# Crystals that contain strontium: maximum zone-centre phonon frequency without LO shift, minimum optical phonon frequency, formation energy and band gap

The table lists the maximum zone-centre phonon frequency without LO shift, minimum optical phonon frequency, formation energy and band gap of 14 crystals that contain strontium, calculated with PBEsol in GPAW 26.7.0.

\begin{tabular}{lrrrr}
\hline
crystal & max. phonon at Γ, no LO shift (cm⁻¹) & min. optical phonon at Γ (cm⁻¹) & formation energy (eV/atom) & band gap (eV) \\
\hline
BaSrZr2O6 (R3m) & 815 & -137.8 & -3.36 & 3.26 \\
SrZrO3 (cubic perovskite) & 559 & -77.8 & -3.34 & 3.30 \\
SrNiCuAs2 (I-4m2) & 228 & 25.7 & -0.60 & 0.00 \\
CsSr2AsCl2 (P-6m2) & 185 & 34.6 & -1.71 & 0.47 \\
SrCaSbI (P4/mmm) & 169 & 40.8 & -1.30 & 0.00 \\
BaSrZr2O6 (Amm2) & 764 & 60.9 & -3.36 & 3.23 \\
SrRh2 (cubic Laves) & 226 & 83.0 & -0.21 & 0.00 \\
SrAuH3 (cubic perovskite) & 1002 & 86.1 & -0.37 & 0.00 \\
SrLi2 (cubic Laves) & 275 & 99.4 & 0.00 & 0.00 \\
SrMoO3 (cubic perovskite) & 632 & 108.4 & -2.50 & 0.00 \\
SrCaF4 (R-3m) & 325 & 114.3 & -3.93 & 6.89 \\
SrPt2O6 (P-31m) & 631 & 119.7 & -1.08 & 0.00 \\
SrAl2 (cubic Laves) & 306 & 132.7 & -0.27 & 0.00 \\
SrCaF4 (P4/mmm) & 372 & 144.9 & -3.92 & 6.87 \\
\hline
\end{tabular}

Of all entries, SrCaF4 (P4/mmm) has the highest minimum optical phonon frequency, at 144.9 cm⁻¹, and BaSrZr2O6 (R3m) the lowest minimum optical phonon frequency, at -137.8 cm⁻¹. The minimum optical phonon frequency does not follow the band gap in any clear way here.

If we average over the 3 crystals that contain zirconium, we obtain a minimum optical phonon frequency of -51.6 cm⁻¹. The remaining crystals give 90.0 cm⁻¹. BaSrZr2O6 (R3m) and BaSrZr2O6 (Amm2) have nearly the same band gap (3.26 eV and 3.23 eV) but clearly different minimum optical phonon frequencies (-137.8 cm⁻¹ and 60.9 cm⁻¹). A negative value among the phonon frequencies signals an imaginary frequency. It follows that this form of the structure is not stable.